The mean nearest-neighbour distance and surface energy given here for 13 films that contain silicon were obtained by calculation, using SevenNet-0 as implemented in SevenNet.

| crystal | crystal structure | film | mean nearest-neighbour distance (Å) | surface energy (J/m²) |
|---|---|---|---|---|
| PdSi(100) | P4/nmm | 13.6 Å | 2.4580 | 0.775 |
| LaRhSi3(100) | I4mm | 10.6 Å | 2.5274 | 0.949 |
| NbSi2BiO8(100) | I-4m2 | 10.2 Å | 1.7351 | 0.355 |
| CrSi(001) | P2_13 | 4.5 Å | 2.2356 | 1.700 |
| SiO2(100) | P4_12_12 | 7.5 Å | 1.6278 | 0.527 |
| Co2NiSi6(100) | Immm | 3.8 Å | 2.2795 | 1.128 |
| Fe2SiGe(001) | P2_1 | 13.8 Å | 2.3228 | 1.633 |
| Si2GeN4(010) | P2_1/m | 5.9 Å | 1.6934 | 2.307 |
| TaWSi4(010) | Cmmm | 12.0 Å | 2.5928 | 1.188 |
| ZrHfSi2(010) | P2_1/m | 7.6 Å | 2.5708 | 1.958 |
| CoNi2PtSi4(001) | P2_1/m | 7.7 Å | 2.3356 | 1.029 |
| MgSiN2(11-20) | P3m1 | 7.8 Å | 1.7794 | 0.949 |
| LaCoSi(100) | P4/nmm | 4.1 Å | 2.3805 | 1.098 |

The highest surface energy in the table belongs to Si2GeN4(010), at 2.307 J/m². The lowest belongs to NbSi2BiO8(100), at 0.355 J/m². Knowing the mean nearest-neighbour distance of a crystal in this set does not tell you much about its surface energy.